This table gives density and minimum direct gap for 9 crystals of three elements. The values are not measured. They were calculated with PBEsol, using the unnamed code.

| crystal | structure | density (g/cm³) | minimum direct gap (eV) |
|---|---|---|---|
| Ge2SnN4 | Cc | 6.1 | 0.93 |
| Sr3Nb2O8 | R-3m | 4.8 | 4.28 |
| SrTa2O6 | P-31m | 7.1 | 4.40 |
| Zn4TeSe3 | P3m1 | 5.5 | 0.48 |
| MgZn3O4 | P-4m2 | 5.0 | 1.15 |
| Zr4SO7 | Pmm2 | 5.4 | 1.73 |
| Zn3CdS4 | Pmm2 | 4.4 | 1.67 |
| Rb4Br3Cl | Im-3m | 3.9 | 4.20 |
| SrAgAs | P4_2/mmc | 4.9 | 0.65 |

SrTa2O6 has the highest density, 7.1 g/cm³. Rb4Br3Cl has the lowest, 3.9 g/cm³. The density does not follow the minimum direct gap in any clear way for these crystals.